### Crystals of space group P4/mmm that contain oxygen: calculated shear modulus and elastic constant C11

Using SevenNet-l3i5 in SevenNet, we calculated the shear modulus and elastic constant C11 of 9 crystals of space group P4/mmm that contain oxygen, which the table below summarizes. The mean atomic mass is not a calculated result but follows directly from the chemical formula.

| crystal | shear modulus (GPa) | mean atomic mass (u) | C11 (GPa) |
|---|---|---|---|
| Ba2HfPbO6 | 77.14 | 75.63 | 247.26 |
| TaAlPb2O6 | 95.13 | 71.83 | 313.11 |
| BaSr2Hf3O9 | 96.60 | 66.14 | 327.60 |
| Sr2TaFeO6 | 87.38 | 50.80 | 313.04 |
| RbLaZr2O6 | 79.55 | 50.28 | 281.18 |
| KLaZr2O6 | 77.46 | 45.64 | 286.33 |
| NaLaZr2O6 | 68.25 | 44.03 | 288.80 |
| Sr2NbPO6 | 74.90 | 39.51 | 281.60 |
| SrFeCO2 | 36.73 | 37.49 | 167.79 |

- A higher shear modulus is, in most cases, accompanied by a higher elastic constant C11.
- Compared with NaLaZr2O6, RbLaZr2O6 has a higher shear modulus (79.55 GPa against 68.25 GPa) but a lower elastic constant C11 (281.18 GPa against 288.80 GPa), contrary to the trend.
- In the series NaLaZr2O6 288.80 GPa, KLaZr2O6 286.33 GPa, RbLaZr2O6 281.18 GPa, the elastic constant C11 falls at each step down the group.